Calculated elastic constant C33 and volume per atom of crystals of four elements

For 8 crystals of four elements, elastic constant C33 and volume per atom were computed with MACE at the MACE-MPA-0+D3(BJ) level and are collected below.

```
crystal             C33 (GPa)  volume per atom (Å³)
Li2NbSbO6 (R-3)        240.72                10.721
AlGaBi2O6 (R-3)        252.70                11.490
Zn4SiGeO8 (I-4)        168.66                11.989
AlInCdO4 (R3m)         289.43                12.434
ScZnInO4 (R3m)         201.78                12.831
Ba2TaGaN4 (P4mm)       162.69                16.339
Na2InAgO2 (I4mm)        65.48                16.739
Cs2Zn3N2O (P6/mmm)      44.69                28.355
```

The data show a tendency for volume per atom to be smaller where elastic constant C33 is higher. An exception is AlInCdO4, whose elastic constant C33 of 289.43 GPa exceeds that of Li2NbSbO6 (240.72 GPa), yet whose volume per atom (12.434 Å³) is larger than that of Li2NbSbO6 (10.721 Å³).